# Calculated values of work function and density of states near the Fermi level across sheets that contain sulfur

The table that follows reports the work function and density of states near the Fermi level of 12 sheets that contain sulfur, each calculated with r2SCAN in VASP 6.6.1. Before these calculations, the structures had been relaxed with PBE+D3(BJ).

```
crystal,form,work function (eV),DOS within 0.2 eV of the Fermi level (states/eV per atom)
NbS2,4 layers,6.243,0.8
VS2,2 layers,5.615,0.7
TaWSe2S2,single layer,5.722,0.5
TaS2,3 layers,5.163,0.5
NbWS4,single layer,6.048,0.4
VSnSeS3,2 layers,5.903,0.4
ReMoS4,2 layers,4.507,0.4
MoSnS4,2 layers,6.069,0.3
Hf2TaSeS5,single layer,5.126,0.3
TiSnSe2S2,single layer,5.998,0.2
ZrSnSe2S2,2 layers,6.148,0.1
TiS2,5 layers,5.921,0.1
```

The values of the work function span from 4.507 eV, found for ReMoS4, to 6.243 eV, found for NbS2. Across these crystals, knowing the density of states near the Fermi level says little about the work function. The 3 crystals that contain tantalum have a mean work function of 5.337 eV, while the others average 5.828 eV.